The table lists 6 crystals of space group P3m1 that contain antimony together with their formation energy, density and lattice parameter a, as calculated with AM05 in VASP. The mean atomic mass needs no calculation, since the formula fixes it.

```
crystal       formation energy (eV/atom)  density (g/cm³)  a (Å)  mean atomic mass (u)
CdHgSbCl                           −0.19            5.718   4.74                   118
Al2GaSb2As                         −0.16            4.522   4.24                    74
Ga2In4Sb3As3                       −0.13            5.535   4.38                    99
Al2InSb2As                         −0.11            4.649   4.34                    81
Al2BSb2As                           0.10            4.525   4.01                    64
Al2GaB3Sb6                          0.33            5.287   3.98                    74
```

Where the lattice parameter a is larger, the mean atomic mass is usually higher too. A case that breaks the pattern is Al2BSb2As next to Al2GaB3Sb6. Its lattice parameter a is larger, 4.01 Å compared with 3.98 Å, and still its mean atomic mass is lower, 64 u compared with 74 u.